Calculations with LAK, performed in VASP, provide the maximum zone-centre phonon frequency without LO shift, effective hole mass and effective electron mass of the 7 crystals that contain aluminium shown below.

| crystal | structure | max. phonon at Γ, no LO shift (cm⁻¹) | hole mass (mₑ) | electron mass (mₑ) |
|---|---|---|---|---|
| YScAlN3 | P3m1 | 680.68 | 0.444 | 0.34 |
| YAlN2 | P4/mmm | 621.17 | 0.296 | 0.13 |
| Al2InAsP2 | P3m1 | 427.88 | 0.297 | 0.37 |
| AlAs | wurtzite | 368.54 | 0.333 | 0.33 |
| Al3Sb2As | P3m1 | 364.48 | 0.219 | 0.14 |
| Al2SbAs | P-4m2 | 363.71 | 0.227 | 0.19 |
| Al2SbAs | R3m | 355.95 | 0.227 | 0.14 |

At 680.68 cm⁻¹, YScAlN3 has the highest maximum zone-centre phonon frequency without LO shift in the table, and Al2SbAs (R3m), at 355.95 cm⁻¹, has the lowest. In most cases, a crystal with a higher maximum zone-centre phonon frequency without LO shift than another also has the larger effective hole mass of the two. Compared with AlAs, YAlN2 has a higher maximum zone-centre phonon frequency without LO shift (621.17 cm⁻¹ versus 368.54 cm⁻¹) but a smaller effective hole mass (0.296 mₑ versus 0.333 mₑ), contrary to the general pattern.